The table below gives the ionisation energy, minimum direct gap and electron affinity of 6 films with (110) faces. All values were calculated with r2SCAN in VASP. The crystal structures had been relaxed with PBEsol before these calculations.

```
crystal,crystal structure,film,ionisation energy (eV),minimum direct gap (eV),electron affinity (eV)
YScN2(110),P4/mmm,7.0 Å,3.23,0.50,2.73
Y2Sc3N5(110),I4/mmm,9.3 Å,3.32,0.46,2.86
CsKS(110),half-Heusler,8.2 Å,3.35,2.21,1.25
GeSn(110),zinc blende,"8.6 Å, H-capped",4.63,1.14,3.62
CsTlICl(110),P4mm,6.8 Å,5.07,3.79,1.28
SnSeS(110),I4_1md,5.3 Å,5.70,1.43,4.62
```

As a rule, the minimum direct gap is larger where the ionisation energy is higher, though the rule is not strict. The tendency does not hold for Y2Sc3N5(110) and YScN2(110). With 3.32 eV against 3.23 eV, Y2Sc3N5(110) has the higher ionisation energy, but with 0.46 eV against 0.50 eV, its minimum direct gap is smaller. No crystal in the table exceeds the minimum direct gap of CsTlICl(110), which is 3.79 eV, and none falls below that of Y2Sc3N5(110), which is 0.46 eV.